Calculated density and volume per atom of crystals of space group Imm2

For 9 crystals of space group Imm2, we calculated the density and volume per atom with PBEsol, using VASP 6.6.1, and the results are collected in the table below. The mean atomic mass is included for reference and is obtained from the formula alone, not from the calculations. Some of these crystals exist only on paper, and calculations of this kind cannot show whether all of them can be made.

| crystal | mean atomic mass (u) | density (g/cm³) | volume per atom (Å³) |
|---|---|---|---|
| Zn4CdSe4S | 72 | 5.3 | 22.8 |
| Co2NiCu2 | 61 | 9.4 | 10.8 |
| ScSbTe2Se | 100 | 6.1 | 27.3 |
| GaIn2SbN2 | 75 | 6.6 | 18.8 |
| ZrHf2TiVN5 | 62 | 9.7 | 10.6 |
| ZrAl2PbO6 | 45 | 7.1 | 10.5 |
| TiTaNbN3 | 61 | 9.9 | 10.1 |
| Al2NiCu | 44 | 5.8 | 12.7 |
| AlGa2In2P5 | 55 | 4.1 | 22.2 |

In general, the volume per atom is smaller where the density is higher, although the trend is not strict. An exception is ScSbTe2Se: its density is higher than that of AlGa2In2P5 (6.1 g/cm³ against 4.1 g/cm³), yet its volume per atom is larger (27.3 Å³ against 22.2 Å³). Density is the mean atomic mass divided by the volume per atom, so ScSbTe2Se can be denser than AlGa2In2P5 while taking up more room per atom. Its atoms average 100 u, compared with 55 u for AlGa2In2P5. The highest density in the table belongs to TiTaNbN3 (9.9 g/cm³), and the lowest belongs to AlGa2In2P5 (4.1 g/cm³). Averaged over the 3 crystals that contain nitrogen, the density is 8.7 g/cm³, compared with 6.3 g/cm³ for the remaining ones.